The table below lists the band gap, ionisation energy and electron affinity of 14 films that contain boron, and every value in it was calculated with PBE0@PBE in GPAW 26.7.0. For these calculations we started from crystal structures that had been relaxed with PBEsol.

```
crystal             crystal structure                    film  band gap (eV)  ionisation energy (eV)  electron affinity (eV)
AlGaB2N4(010)                      Cm                   5.7 Å          4.474                     6.6                     2.2
CsBSe3(001)                    P2_1/c                   8.9 Å          3.433                     5.6                     2.2
BAs(110)                  zinc blende                  13.5 Å          1.712                     5.8                     4.1
BN(110)                   zinc blende                   5.1 Å          4.733                     7.8                     3.1
AlBN2(100)                     Pmn2_1                   7.1 Å          4.834                     6.5                     1.7
In2BN3(110)                         –  11 Å, B at the surface          1.384                     7.1                     5.8
Al3In2B5N10(11-20)                  –  7 Å, In at the surface          2.474                     5.3                     2.8
Sr2MgB2O6(100)                   C2/m                   3.9 Å          4.888                     5.8                     0.9
Al2B3SbN6(11-20)                    –  9 Å, Sb at the surface          4.965                     6.1                     1.1
Ga5B2N7(110)                        –  11 Å, B at the surface          3.321                     7.5                     4.2
AlBAs2(11-20)                     R3m                   9.2 Å          1.604                     5.6                     4.0
Al2GaBSb2As2(010)                  Cm                  10.0 Å          1.909                     5.7                     3.8
Ga2BN3(10-10)                       –   8 Å, B at the surface          4.029                     7.1                     3.1
InBSbP(11-20)                    P3m1                   7.8 Å          1.970                     5.3                     3.4
```

Of all the crystals listed, In2BN3(110) has the largest electron affinity (5.8 eV) and Sr2MgB2O6(100) the smallest (0.9 eV). In most cases, the crystal with the larger electron affinity of a pair is also the one whose band gap is smaller, so one property tends to fall as the other rises. The comparison of BN(110) with CsBSe3(001) goes against the trend. Although BN(110) has the larger electron affinity of the two, 3.1 eV rather than 2.2 eV, its band gap is larger: 4.733 eV against 3.433 eV. Another case worth looking at is Ga5B2N7(110), whose electron affinity of 4.2 eV is larger than the 3.8 eV of Al2GaBSb2As2(010), while its band gap of 3.321 eV is nevertheless larger than the 1.909 eV we find for Al2GaBSb2As2(010). It can also help to split the table into groups. The 3 crystals that contain indium have a mean electron affinity of 4.0 eV, while the rest have a mean of 2.8 eV.